Calculated net spin moment per atom and density of states near the Fermi level of crystals of space group P4/mmm

For 8 crystals of space group P4/mmm, the table shows net spin moment per atom and density of states near the Fermi level. These are results of HSE06 calculations run in the unnamed plane-wave code. Before these calculations, each structure was relaxed using PBEsol.

```
crystal   net moment per atom (μB)  DOS within 0.2 eV of the Fermi level (states/eV per atom)
Sc2GaCo                       0.28                                                       0.33
Sc2AlCo                       0.27                                                       0.35
MnAl                          1.65                                                       0.48
FeNiPd2                       1.32                                                       0.48
Mn4Co3Ni                      2.45                                                       0.50
Mn4Co3Pt                      2.46                                                       0.54
Mn4Co3Pd                      2.46                                                       0.55
CrPt                          1.59                                                       0.59
```

- A higher density of states near the Fermi level tends to go with a larger net spin moment per atom, though not in every case.
- CrPt goes against this. Its density of states near the Fermi level is higher than that of Mn4Co3Ni (0.59 states/eV per atom against 0.50 states/eV per atom), yet its net spin moment per atom is smaller (1.59 μB against 2.45 μB).
- Taking the 4 crystals that contain manganese, the net spin moment per atom averages 2.25 μB, against 0.86 μB for the remainder.